Table of band gaps: crystals that contain oxygen

For 17 crystals that contain oxygen, the band gaps below were computed with r2SCAN using Quantum ESPRESSO 7.5. The geometries come from an earlier relaxation with PBEsol. Mean atomic mass comes from the formula, not from the calculations.

```
crystal             mean atomic mass (u)  band gap (eV)
HfTiO4 (P-4m2)                      48.4            2.9
BaSrTi2O6 (I4mm)                    41.7            2.4
Rb2Hf2O5 (P4/mmm)                   67.5            2.2
Cu2O (Pn-3m)                        47.7            0.7
MgZn5O6 (C2)                        37.3            1.6
SrCaTiMnO6 (Pmmm)                   32.6            0.3
SrZrO3 (Cmcm)                       45.4            4.2
Ba2SrTi3O9 (Cmm2)                   43.3            2.4
Al2O3 (R-3c)                        20.4            6.9
HfCd2SiO6 (Cm)                      52.7            2.4
BaSrHfTiO6 (F-43m)                  54.7            3.0
NaTaO3 (R3c)                        50.4            2.9
LaScSi2O7 (C2)                      32.0            5.4
BaSrZr2O6 (Cmmm)                    50.3            3.8
AgNbO3 (R3c)                        49.8            2.2
HfTi3O8 (P-4m2)                     37.5            2.6
BaCaHf2O6 (Fm-3m)                   63.0            4.0
```

The largest band gap belongs to Al2O3 (6.9 eV), the smallest to SrCaTiMnO6 (0.3 eV). No clear link between mean atomic mass and band gap appears in these values. SrCaTiMnO6 and LaScSi2O7 have nearly the same mean atomic mass (32.6 u, 32.0 u) but clearly different band gaps (0.3 eV, 5.4 eV).